Using r2SCAN+rVV10 in the unnamed plane-wave code, we calculated the distance to the site's neighbours and change in volume per atom of 12 point defects in crystals that contain germanium, which the table below summarizes.

| crystal | crystal structure | defect | mean distance to neighbours (Å) | change in volume (%) |
|---|---|---|---|---|
| Ge2Sb2Te5 | P-3m1 | 12.5% Pb | 3.1659 | -0.7 |
| Y3Ge5 | P-62c | Lu-doped, cell of 32 atoms | 3.0754 | -0.5 |
| Ge2Sb4Te7Se | Cm | Sn-doped, cell of 28 atoms | 3.0721 | -0.7 |
| ScZrGa2Ge2 | Amm2 | Hf-doped, cell of 36 atoms | 2.9584 | -0.1 |
| Nb3Ge | Pm-3n | W-doped, cell of 32 atoms | 2.9545 | -0.5 |
| GeS | P2_1/m | 4.17% Pb | 2.7991 | 1.4 |
| Co2SiGe | P2_1 | 25% Sb | 2.7040 | 6.0 |
| Si11Ge3 | Cm | Bi-doped, cell of 28 atoms | 2.6680 | 2.1 |
| NiPdGe | P4/nmm | 25% Fe | 2.6083 | 1.4 |
| Si2Ge3Sn | P3m1 | 25% B | 2.2457 | -6.1 |
| Sc2Ge2O7 | C2/m | Se-doped, cell of 33 atoms | 2.2157 | 1.7 |
| Ge4TeSeS2 | Pm | 12.5% N | 1.9218 | -2.2 |

The distance to the site's neighbours and the change in volume per atom show no clear relation in this set. Values of the change in volume per atom lie between -6.1 %, for Si2Ge3Sn with 25% B, and 6.0 %, for Co2SiGe with 25% Sb.